## Minimum direct gap and minimum optical phonon frequency of crystals that contain tantalum

With r2SCAN in the unnamed code, the minimum direct gap and minimum optical phonon frequency were calculated for 12 crystals that contain tantalum. The results are listed in the table.

```
crystal    structure  minimum direct gap (eV)  min. optical phonon at Γ (cm⁻¹)
TaNbO5            Pm                      2.9                           -190.3
Ta2O5         I4/mmm                      2.1                           -186.1
YTaO4          P-4m2                      3.3                           -179.8
TaSbO5          I4mm                      2.7                           -161.3
LaMg2TaO6       C2/m                      3.8                           -114.4
Ba2TaBiO6       Pmm2                      2.7                            -39.4
Ba2TaBiO6       I4/m                      3.1                            -26.0
LiTaS3           R3c                      1.2                             62.7
Ba2TaGaO6     P4/mmm                      2.1                             87.1
TaZn2N3       Cmc2_1                      2.7                             96.7
LuTaO4          C2/c                      4.8                            103.0
TaNO          P2_1/c                      2.6                            129.7
```

The minimum direct gap ranges from 1.2 eV for LiTaS3 to 4.8 eV for LuTaO4. No clear tendency links the minimum optical phonon frequency to the minimum direct gap in these data. In the table, imaginary phonon frequencies are given as negative numbers. A negative entry indicates that the structure is not stable in this form.